Calculated transverse speed of sound, mean nearest-neighbour distance and Young's modulus for crystals that contain sulfur

For 11 crystals that contain sulfur, the transverse speed of sound, mean nearest-neighbour distance and Young's modulus were calculated with PET-MAD-S 1.6 using UPET. The values are given below. The mean atomic mass in the table is not a result of the calculations but follows directly from the formula.

\begin{tabular}{lrrrr}
\hline
crystal & transverse speed of sound (km/s) & mean nearest-neighbour distance (Å) & Young's modulus (GPa) & mean atomic mass (u) \\
\hline
Bi4Se3SI4 (Pm) & 1.0 & 2.87 & 16.22 & 134 \\
Cs2Pd2PtS4 (Fmmm) & 1.4 & 2.65 & 27.39 & 89 \\
Zr2SbAs3S12 (Pm) & 1.5 & 2.24 & 17.05 & 51 \\
Zn3Cd3Te4SeS (P1) & 1.8 & 2.57 & 49.10 & 96 \\
CdCuS2 (P3m1) & 1.9 & 2.35 & 48.61 & 60 \\
CdCu2SnSe2S2 (Amm2) & 2.0 & 2.39 & 59.46 & 73 \\
Zn3CdTeSe2S (Pmm2) & 2.2 & 2.45 & 64.94 & 78 \\
MgIn4CuS8 (F-43m) & 2.3 & 2.46 & 65.10 & 57 \\
Zn4TeSe2S (Pmm2) & 2.4 & 2.43 & 75.67 & 72 \\
MgZn2SeS2 (P3m1) & 2.7 & 2.37 & 71.28 & 50 \\
WMoS3O (Amm2) & 3.4 & 2.20 & 205.43 & 65 \\
\hline
\end{tabular}

The highest transverse speed of sound in the table is found for WMoS3O (3.4 km/s), and the lowest transverse speed of sound for Bi4Se3SI4 (1.0 km/s). Young's modulus and transverse speed of sound follow each other loosely: the crystals with a higher Young's modulus are mostly those with a higher transverse speed of sound. An exception is found for Cs2Pd2PtS4 and Zr2SbAs3S12: Cs2Pd2PtS4 has the higher Young's modulus of the two (27.39 GPa against 17.05 GPa), yet its transverse speed of sound is lower (1.4 km/s against 1.5 km/s).